**Table of densities of states near the Fermi level: crystals of space group P-3m1**

I ran r2SCAN+rVV10 calculations in VASP for 11 crystals of space group P-3m1 and collected their densities of states near the Fermi level in the table below. The geometries come from an earlier relaxation with PBEsol. The mean atomic mass column comes straight from the formula, not from the calculations.

| crystal | mean atomic mass (u) | DOS within 0.2 eV of the Fermi level (states/eV per atom) |
|---|---|---|
| Co2NiSi6 | 38 | 0.206 |
| Ba2HfTiSe6 | 97 | 0.211 |
| Pb3Se2S | 135 | 0.216 |
| Zr2HfN3 | 67 | 0.292 |
| TaNb2C3 | 67 | 0.316 |
| HfTi2N3 | 53 | 0.342 |
| Sn3Se2S | 91 | 0.383 |
| TiNb2CN2 | 46 | 0.405 |
| TaNbP2 | 84 | 0.474 |
| Zr2MoN3 | 53 | 0.475 |
| HfRu2N3 | 70 | 0.554 |

Set side by side, the mean atomic masses and densities of states near the Fermi level of these crystals show no clear pattern. The density of states near the Fermi level ranges from 0.206 states/eV per atom for Co2NiSi6 to 0.554 states/eV per atom for HfRu2N3.